## Band gap and mean nearest-neighbour distance for a set of films that contain cadmium

This table holds calculated band gap and mean nearest-neighbour distance for 6 films that contain cadmium. The calculations were done in the unnamed plane-wave code at the r2SCAN+D3(BJ)-ATM level.

| crystal | crystal structure | film | band gap (eV) | mean nearest-neighbour distance (Å) |
|---|---|---|---|---|
| Mg3Cd2O5(010) | Immm | 6.7 Å | 2.2 | 2.146 |
| In4CdSb4S(11-20) | R3m | 4.5 Å | 1.5 | 2.684 |
| Mg2ZnCd2S5(100) | Imm2 | 4.0 Å | 3.0 | 2.350 |
| CdGeAs2(110) | I-42d | 8.4 Å | 0.8 | 2.455 |
| BaCd2As2(10-11) | P-3m1 | 13.9 Å | 0.7 | 2.799 |
| CsCd4P3(11-20) | R-3m | 10.9 Å | 0.4 | 2.699 |

If one sorts the crystals by mean nearest-neighbour distance, the band gap mostly moves the other way: a larger mean nearest-neighbour distance tends to come with a smaller band gap. Compare In4CdSb4S(11-20) with CdGeAs2(110). The mean nearest-neighbour distance of In4CdSb4S(11-20) is larger (2.684 Å against 2.455 Å), while its band gap is larger (1.5 eV against 0.8 eV), contrary to the tendency. Compare In4CdSb4S(11-20) and CsCd4P3(11-20). Their mean nearest-neighbour distance is close (2.684 Å against 2.699 Å), their band gap is not (1.5 eV against 0.4 eV).